Transverse speed of sound and volume per atom for a set of crystals that contain tantalum

In the following table, 10 crystals that contain tantalum are compared by their transverse speed of sound and volume per atom, each value calculated with PBEsol in the unnamed code.

```
crystal          transverse speed of sound (km/s)  volume per atom (Å³)
Ta3Mo3CN5 (P2)                                4.4                 10.32
Ta3Mo3C4N2 (P2)                               4.4                 10.52
TaMoC2 (Pmm2)                                 4.0                 10.72
ScTaO4 (P2/c)                                 3.3                 11.54
TaWSi4 (C2/m)                                 4.3                 13.86
ZrTaV4 (Pmma)                                 1.6                 15.26
TaAsP (C2/m)                                  3.4                 16.51
TaNbW2 (Cmm2)                                 2.4                 16.51
Ti3Ta3Al2 (R32)                               2.4                 16.57
ZrTa8Nb (P-1)                                 1.8                 18.02
```

Where the transverse speed of sound is higher, the volume per atom is mostly smaller. For Ti3Ta3Al2 and ZrTaV4 the tendency does not hold. With 2.4 km/s, the transverse speed of sound of Ti3Ta3Al2 is higher than the 1.6 km/s of ZrTaV4, yet its volume per atom, 16.57 Å³, is larger than 15.26 Å³. Averaged over the 3 crystals that contain molybdenum, the transverse speed of sound is 4.3 km/s. For the remaining crystals the mean is 2.7 km/s.